Table of calculated formation energy and volume per atom: crystals that contain gold

Listed below are the formation energy and volume per atom of 10 crystals that contain gold, as calculated with LDA in GPAW.

| crystal | formation energy (eV/atom) | volume per atom (Å³) |
|---|---|---|
| TiGaAu2 (Heusler) | −0.3865 | 15.94 |
| Ag3Au (Cmmm) | −0.0389 | 16.21 |
| Au5Pd (R32) | −0.0310 | 16.43 |
| Nb7Au (Im-3m) | −0.0761 | 16.88 |
| HfAlAu2 (Heusler) | −0.5846 | 17.14 |
| TiInAu2 (Heusler) | −0.3808 | 17.21 |
| HfAu2Sn (Heusler) | −0.3470 | 18.90 |
| Au2ICl (R-3m) | −0.0191 | 22.25 |
| InAuSn (Cm) | −0.2410 | 23.23 |
| Ga3In2AuAs6 (P3m1) | −0.1401 | 24.08 |

Values of the volume per atom range from 15.94 Å³ for TiGaAu2 to 24.08 Å³ for Ga3In2AuAs6. The volume per atom and the formation energy do not appear to be related in any systematic way here. The formation energy of TiGaAu2 is −0.3865 eV/atom, that of Ag3Au is −0.0389 eV/atom, although their volumes per atom are close, at 15.94 Å³ and 16.21 Å³.